### Crystals that contain ruthenium: mean nearest-neighbour distance and elastic constant C13

Calculated mean nearest-neighbour distance and elastic constant C13 for 10 crystals that contain ruthenium are given in the table. The calculations used PET-OMat-S as implemented in UPET.

| crystal | mean nearest-neighbour distance (Å) | C13 (GPa) |
|---|---|---|
| Nb2Ru3 (R-3m) | 2.741 | 159.3 |
| Ti2TaRu4W (P4/mmm) | 2.696 | 211.3 |
| NiRu (P4/mmm) | 2.588 | 199.8 |
| Al4Ni2AgRu (P4/mmm) | 2.577 | 137.6 |
| Al4NiPtRu2 (R-3m) | 2.536 | 113.9 |
| CoNiRu2 (P3m1) | 2.526 | 132.7 |
| Ni2IrRuSi8 (P4/mmm) | 2.384 | 134.1 |
| Ru4GeP (P4mm) | 2.336 | 161.3 |
| SrRuNO2 (P4/mmm) | 2.117 | 93.0 |
| FeRuO3 (R3m) | 1.935 | 50.1 |

FeRuO3 shows the smallest mean nearest-neighbour distance (1.935 Å), and Nb2Ru3 the largest (2.741 Å). As a rule, though not without exceptions, a higher elastic constant C13 goes together with a larger mean nearest-neighbour distance in this table. An exception is Ru4GeP: its elastic constant C13 (161.3 GPa) is higher than that of Al4NiPtRu2 (113.9 GPa), yet its mean nearest-neighbour distance (2.336 Å) is smaller than that of Al4NiPtRu2 (2.536 Å). Likewise, NiRu has a higher elastic constant C13 than Nb2Ru3 (199.8 GPa compared with 159.3 GPa), while the mean nearest-neighbour distance of NiRu, 2.588 Å, is smaller than the 2.741 Å found for Nb2Ru3.